The data set covers 16 films that contain gold. Their surface energy and mean nearest-neighbour distance are computed values, from PBEsol calculations run in SIESTA.

| crystal | crystal structure | film | surface energy (J/m²) | mean nearest-neighbour distance (Å) |
|---|---|---|---|---|
| Mn2CoAu(110) | P4/mmm | 8.4 Å | 2.098 | 2.4993 |
| Nb3Au2(001) | I4/mmm | 7.6 Å | 2.045 | 2.8204 |
| LuAu(110) | CsCl type | 14.8 Å | 1.438 | 2.9358 |
| SrZnAu5(100) | I-4m2 | 3.6 Å | 1.416 | 2.7892 |
| CuAu3(111) | Cu3Au type | 9.2 Å | 1.375 | 2.7606 |
| Ag2Au(10-11) | CdI2 type | 4.8 Å | 1.198 | 2.8735 |
| AgAu2Sn(110) | Cmcm | 10.2 Å | 1.067 | 2.8567 |
| Cu2AuSn(110) | Cmcm | 10.0 Å | 1.048 | 2.5890 |
| CuAuSn2(10-10) | P-3m1 | 14.7 Å | 0.979 | 2.6471 |
| CuAuSn(001) | I4/mmm | 13.0 Å | 0.939 | 2.7044 |
| AuSn(10-10) | NiAs type | 11.3 Å | 0.871 | 2.8026 |
| In2Au(111) | antifluorite | 11.3 Å | 0.762 | 2.8544 |
| AuSn4(001) | Ccce | 13.3 Å | 0.715 | 2.8068 |
| AuSn2Pb2(100) | Aea2 | 6.9 Å | 0.654 | 2.7848 |
| AuPdSn8(010) | C222 | 11.6 Å | 0.538 | 2.7895 |
| TlAuP2(11-20) | R3m | 4.0 Å | 0.475 | 2.3911 |

Across the set, mean nearest-neighbour distance ranges from 2.3911 Å for TlAuP2(11-20) to 2.9358 Å for LuAu(110). Across these entries, mean nearest-neighbour distance does not follow surface energy in any obvious way.